Results: outward shift of the neighbours and gap between filled and empty levels for point defects in crystals that contain gallium

I ran r2SCAN calculations in the unnamed plane-wave code for 17 point defects in crystals that contain gallium and collected their outward shift of the neighbours and gap between filled and empty levels in the table below.

| crystal | crystal structure | defect | mean outward shift of neighbours (Å) | gap between filled and empty levels (eV) |
|---|---|---|---|---|
| ScAlGaInO6 | R3 | Al-on-Sc antisite, cell of 40 atoms | −0.127 | 3.77 |
| AlGa2InO6 | R3 | O vacancy (site 1 of 2), cell of 39 atoms | −0.084 | 2.59 |
| GaInSe2 | – | In-on-Ga antisite, sheet, cell of 48 atoms | 0.161 | 1.99 |
| GaInO3 | R-3 | O vacancy, cell of 39 atoms | −0.051 | 1.78 |
| Sc3Ga2InN6 | P3m1 | Sc-on-In antisite, cell of 48 atoms | −0.033 | 1.48 |
| GaInCu2O4 | Pmma | O vacancy (next to 1 Cu, 2 Ga and 1 In), cell of 31 atoms | −0.078 | 1.21 |
| GaInS3 | R3c | Ga-on-In antisite, cell of 40 atoms | −0.104 | 0.76 |
| Al3Ga3SbAs5 | P3m1 | As-on-Sb antisite, cell of 48 atoms | −0.120 | 0.54 |
| Ga2In2Te5S | Cm | S-on-Te antisite (next to 1 Ga and 2 In), cell of 30 atoms | −0.131 | 0.24 |
| GaCuHg2Te4 | I-4 | Te-on-Hg antisite (site 1 of 2), cell of 32 atoms | 0.153 | 0.17 |
| Al5GaP6 | Cm | P vacancy (site 3 of 6), cell of 47 atoms | −0.195 | 0.00 |
| Ga3AsN2 | Cmc2_1 | As vacancy, cell of 35 atoms | −0.176 | 0.00 |
| GaAlN2 | R-3m | N vacancy, cell of 51 atoms | 0.025 | 0.00 |
| Ga2In3As2P3 | Imm2 | In vacancy (site 2 of 3), cell of 29 atoms | −0.257 | 0.00 |
| Al2Ga3InSb6 | Cm | In-on-Sb antisite (site 3 of 4), cell of 36 atoms | −0.011 | 0.00 |
| AlGa2In3P6 | P31m | In-on-P antisite (next to 1 Al and 3 In), cell of 36 atoms | 0.172 | 0.00 |
| GaInAsP | Pmm2 | Ga-on-As antisite (next to 4 Ga), cell of 24 atoms | 0.020 | 0.00 |

The outward shift of the neighbours and the gap between filled and empty levels do not appear to be related in any clear way here. Averaged over the 4 crystals that contain oxygen, the gap between filled and empty levels is 2.34 eV. For the rest it is 0.40 eV.